On the maximum atomic spin moment and gap between filled and empty levels of point defects in crystals that contain oxygen

Below are maximum atomic spin moment and gap between filled and empty levels of 11 point defects in crystals that contain oxygen, all computed with vdW-DF using SIESTA. The geometries come from an earlier PBEsol relaxation.

```
crystal     crystal structure                                                                defect  max. spin moment of an atom (μB)  gap between filled and empty levels (eV)
Li2NbBiO6                  R3                            Li vacancy (site 2 of 2), cell of 39 atoms                             0.194                                       0.0
BaSrZrTiO6              F-43m                                      O interstitial, cell of 31 atoms                             1.112                                       0.4
ZrO2                 I4_1/amd                                             P-doped, cell of 30 atoms                             0.707                                       0.9
Co3O4                   Fd-3m                            Co vacancy (4-fold site), cell of 27 atoms                             2.466                                       0.0
TiMnO3                    R-3                                   Ti-on-Mn antisite, cell of 40 atoms                             4.302                                       0.0
Ba2LaNbO6                C2/m                                            Sr-doped, cell of 40 atoms                             0.075                                       0.0
Ba2ScNbO6               Fm-3m                                            Sr-doped, cell of 40 atoms                             0.159                                       0.0
NiWO4                    P2/c                                            Cu-doped, cell of 24 atoms                             1.478                                       0.0
Hf2SiGeO8               I-4m2                                                               3.12% N                             0.805                                       1.0
Li4CrMoO8                Amm2                                            Zn-doped, cell of 28 atoms                             0.850                                       0.1
MgZnO2                  I-42d  Mn-doped, +0.75% biaxial strain in the (001) plane, cell of 32 atoms                             4.369                                       0.6
```

Across these crystals, the gap between filled and empty levels says little about the maximum atomic spin moment. The maximum atomic spin moment spans from 0.075 μB for Sr-doped Ba2LaNbO6 to 4.369 μB for Mn-doped MgZnO2. Crystals that contain niobium (3 in all) average 0.143 μB in maximum atomic spin moment, against 2.011 μB for the remaining ones.